Crystals that contain lead and their calculated effective hole mass and band gap

For 13 crystals that contain lead, the effective hole mass and band gap were calculated with PBE using VASP, and the results are collected in the table below. Structural relaxation had been carried out beforehand with PBEsol, and the resulting structures were used without further change.

```
crystal	hole mass (mₑ)	band gap (eV)
Pb5Te2S3 (R-3m)	0.13	0.403
CdPb6Se7 (R-3m)	0.14	0.321
TaAlPb2O6 (P4/mmm)	0.47	1.512
Cs2CdPbBr6 (Fm-3m)	0.53	1.759
TiSnPb2O6 (Pmm2)	0.57	2.199
TiSnPb2O6 (I4mm)	0.63	2.510
ZrTiPb2O6 (I4/m)	0.68	2.067
HfSnPb2O6 (I4mm)	0.69	2.442
HgPb2S3 (P3m1)	0.82	0.435
Sr2ZrPbO6 (Fm-3m)	1.27	2.784
Pb2OF5 (C2/m)	1.50	0.986
SrZr2PbO6 (I-42m)	1.69	3.415
Mg2CdPbF8 (I4/mmm)	2.61	3.846
```

The band gap ranges from 0.321 eV for CdPb6Se7 to 3.846 eV for Mg2CdPbF8. In most cases, a larger band gap is accompanied by a larger effective hole mass. Compared with Pb2OF5, TiSnPb2O6 (I4mm) has the larger band gap (2.510 eV against 0.986 eV) and nevertheless the smaller effective hole mass (0.63 mₑ against 1.50 mₑ), contrary to the tendency. The mean band gap is 2.755 eV for the 3 crystals that contain zirconium and 1.641 eV for those that do not.